# Table of entropy at 298 K and bulk modulus: crystals of space group Cmmm

The table below lists the entropy at 298 K and bulk modulus of 13 crystals of space group Cmmm, all calculated with PET-OMAD-S in UPET. These results do not indicate whether every crystal listed can be made. Some of them exist only on paper.

| crystal | entropy at 298 K (J/(K·mol of atoms)) | bulk modulus (GPa) |
|---|---|---|
| Al3Ag | 32.79 | 88.9 |
| TaNbMo2 | 32.02 | 209.9 |
| WMo | 31.34 | 278.1 |
| TaMo3 | 30.75 | 239.3 |
| NbWMo2 | 30.53 | 238.0 |
| NbMo3 | 29.38 | 230.6 |
| Li5Mg3 | 27.52 | 21.8 |
| SrCaRu4P4 | 26.87 | 80.9 |
| ZrHfNi4Si4 | 25.70 | 171.6 |
| AlMo | 25.65 | 185.7 |
| ScAlIn2N4 | 20.89 | 199.0 |
| Si2SnPbO8 | 15.79 | 218.0 |
| HfSi2SnO8 | 14.69 | 243.6 |

The bulk moduli range from 21.8 GPa for Li5Mg3 to 278.1 GPa for WMo. Comparing the bulk modulus with the entropy at 298 K across the table reveals no consistent pattern.

Although their bulk moduli are almost equal, at 239.3 GPa and 243.6 GPa, TaMo3 and HfSi2SnO8 differ markedly in entropy at 298 K: 30.75 J/(K·mol of atoms) against 14.69 J/(K·mol of atoms). Averaged over the 6 crystals that contain molybdenum, the bulk modulus is 230.3 GPa. The remaining crystals average 146.3 GPa.